### Maximum atomic spin moment and density of states near the Fermi level of films that contain iron

The table that follows gathers 8 films that contain iron together with their maximum atomic spin moment and density of states near the Fermi level. The values are not measured but calculated, with PBEsol as implemented in FLEUR MaX-R8.1.

```
crystal	crystal structure	film	max. spin moment of an atom (μB)	DOS within 0.2 eV of the Fermi level (states/eV per atom)
Fe2Ni5(100)	C2/m	15.0 Å	2.7	1.1
FeCoPt2(110)	–	8 Å, Co at the surface	3.0	1.1
Fe7Mo2(001)	–	13 Å, Mo at the surface	2.4	1.0
AlFe(110)	CsCl type	10.3 Å	1.9	1.0
Fe2PdPt(100)	I4/mmm	3.8 Å	3.1	0.9
FePt(101)	P4/mmm	8.7 Å	3.0	0.9
FeB(001)	–	8 Å, Fe at the surface	1.8	0.7
Fe2Pt3Si(110)	–	11 Å, Si at the surface	2.9	0.6
```

The density of states near the Fermi level gives little indication of the maximum atomic spin moment here. The two do not appear to be related in any clear way.